Results for crystals that contain oxygen: effective hole mass, effective electron mass, band gap and mean nearest-neighbour distance

We calculated the effective hole mass, effective electron mass, band gap and mean nearest-neighbour distance of 13 crystals that contain oxygen. The calculations used PBEsol and were run in the unnamed code. Measured band gaps are usually larger than those calculated with PBEsol.

| crystal | hole mass (mₑ) | electron mass (mₑ) | band gap (eV) | mean nearest-neighbour distance (Å) |
|---|---|---|---|---|
| Zr2Si3GeO12 (P2) | 2.58 | 1.004 | 4.270 | 1.68 |
| Sr2SiO4 (I4/mmm) | 1.14 | 0.530 | 4.152 | 2.02 |
| ZrHf3O8 (P2/m) | 2.05 | 0.865 | 3.772 | 2.08 |
| YTaSi2O8 (I-4m2) | 2.42 | 1.867 | 3.477 | 1.72 |
| SnPbB2O6 (R-3) | 1.81 | 0.504 | 3.265 | 1.57 |
| NbBiO4 (Pnna) | 2.25 | 0.971 | 2.971 | 1.95 |
| Ca3Zn2O5 (R-3m) | 0.87 | 0.352 | 2.941 | 2.25 |
| HfSnO4 (Pmma) | 4.11 | 0.800 | 2.890 | 1.97 |
| Ba2Sn3O8 (C2/m) | 2.10 | 0.366 | 2.229 | 2.15 |
| CsRbO2 (Imm2) | 1.78 | 0.598 | 1.730 | 2.17 |
| SrMnSO6 (P312) | 2.50 | 1.242 | 0.854 | 1.79 |
| Zn2GeO3 (P3m1) | 2.36 | 0.802 | 0.416 | 1.99 |
| Ba3Bi2O6 (I4/mmm) | 0.19 | 0.610 | 0.333 | 2.31 |

At the top of the range in mean nearest-neighbour distance is Ba3Bi2O6, with 2.31 Å. At the bottom is SnPbB2O6, with 1.57 Å. The mean nearest-neighbour distance and the effective hole mass tend to move in opposite directions. A larger mean nearest-neighbour distance usually comes with a smaller effective hole mass. An exception to the trend: HfSnO4 has a larger mean nearest-neighbour distance than SnPbB2O6 (1.97 Å against 1.57 Å), but a larger effective hole mass (4.11 mₑ against 1.81 mₑ). The mean nearest-neighbour distance of NbBiO4 is 1.95 Å, close to the 1.97 Å of HfSnO4. The effective hole mass, however, is 2.25 mₑ for NbBiO4 and 4.11 mₑ for HfSnO4.